## Calculated band gaps of crystals that contain oxygen

We calculated the band gaps of 18 crystals that contain oxygen with WC, using PySCF, and collected the results in the table. The structures themselves were relaxed with PBEsol, not with the method used for the values. Mean atomic masses were taken from the formulas, not from the calculations.

| crystal | structure | mean atomic mass (u) | band gap (eV) |
|---|---|---|---|
| SiO2 | P2_13 | 20.0 | 6.84 |
| KSrCO3F | P-6m2 | 29.4 | 4.42 |
| CO2 | P2_13 | 14.7 | 4.14 |
| BaSeO3 | P2_1/m | 52.9 | 3.66 |
| Si2GeSnO8 | C2 | 31.3 | 3.38 |
| SnSiO4 | F-43m | 35.1 | 2.92 |
| NbInO4 | Cmmm | 45.3 | 1.97 |
| BaSrTi2O6 | Amm2 | 41.7 | 1.93 |
| La8Te3SO8 | P4/mmm | 82.7 | 1.87 |
| GaInO3 | R3c | 46.5 | 1.57 |
| TaAlPb2O6 | P4/mmm | 71.8 | 1.41 |
| Tl3SbO3 | R3m | 111.8 | 1.07 |
| ZnO | rock salt | 40.7 | 0.73 |
| LaIn2SbO6 | P-3m1 | 58.6 | 0.72 |
| Lu8Te3SO8 | P4/mmm | 97.1 | 0.46 |
| Zn2CdO3 | P3m1 | 48.5 | 0.00 |
| EuTiO3 | cubic perovskite | 49.6 | 0.00 |
| YbWSnO6 | P4mm | 63.5 | 0.00 |

Take the 3 crystals that contain silicon. Their mean band gap is 4.38 eV, against 1.60 eV for the others. Compare the mean atomic mass and band gap columns: a higher mean atomic mass tends to go with a smaller band gap. An exception is BaSeO3: its mean atomic mass is higher than that of ZnO (52.9 u against 40.7 u), yet its band gap is larger (3.66 eV against 0.73 eV). La8Te3SO8 is another exception: its mean atomic mass is higher than that of Zn2CdO3 (82.7 u against 48.5 u), yet its band gap is larger (1.87 eV against 0.00 eV).